Crystals of three elements: shear modulus, band gap and transverse speed of sound

For 16 crystals of three elements I ran PBE calculations in VASP. The table shows the resulting shear modulus, band gap and transverse speed of sound. The average atomic mass is fixed by the formula, so it doesn't depend on the calculations.

```
crystal	shear modulus (GPa)	mean atomic mass (u)	band gap (eV)	transverse speed of sound (km/s)
La3InB (Pm-3m)	23	108	0.0	1.976
SrInN (P4_2/mmc)	31	72	0.0	2.410
TiAlN2 (P-4m2)	83	26	0.0	4.734
HfTiB4 (Immm)	246	45	0.0	5.546
NbGe2Sn (P-4m2)	6	89	0.0	1.035
Hf3NbN4 (Pm-3m)	150	86	0.0	3.478
WSiAs (P4/nmm)	79	96	0.0	2.800
AuPS4 (I-4)	12	59	0.0	1.741
ZrAlB4 (Pmmm)	134	27	0.0	5.324
AlGa2Sb3 (I-4m2)	29	89	0.2	2.438
Al2InAs3 (P3m1)	34	66	0.6	2.822
SiSn3O8 (R-3)	108	43	1.0	3.983
ScAlAs2 (P3m1)	15	55	1.5	2.059
YAlO3 (P3m1)	42	33	2.6	3.134
Na4ICl3 (Pm-3m)	12	41	4.4	2.160
Cs2SnF6 (P-3m1)	8	55	5.3	1.346
```

The shear modulus and the transverse speed of sound follow each other fairly well: a higher shear modulus mostly means a higher transverse speed of sound, with some exceptions. I'd point to La3InB and Na4ICl3 as one exception. The shear modulus is 23 GPa for La3InB and 12 GPa for Na4ICl3, while the transverse speed of sound is 1.976 km/s for La3InB and 2.160 km/s for Na4ICl3, so the transverse speed of sound of La3InB is lower despite its higher shear modulus. Another exception is Hf3NbN4: its shear modulus is higher than that of TiAlN2 (150 GPa against 83 GPa), yet its transverse speed of sound is lower (3.478 km/s against 4.734 km/s). Averaged over the 3 crystals that contain boron, the shear modulus is 134 GPa. For the rest it is 47 GPa. With PBE, calculated band gaps usually come out below the measured values.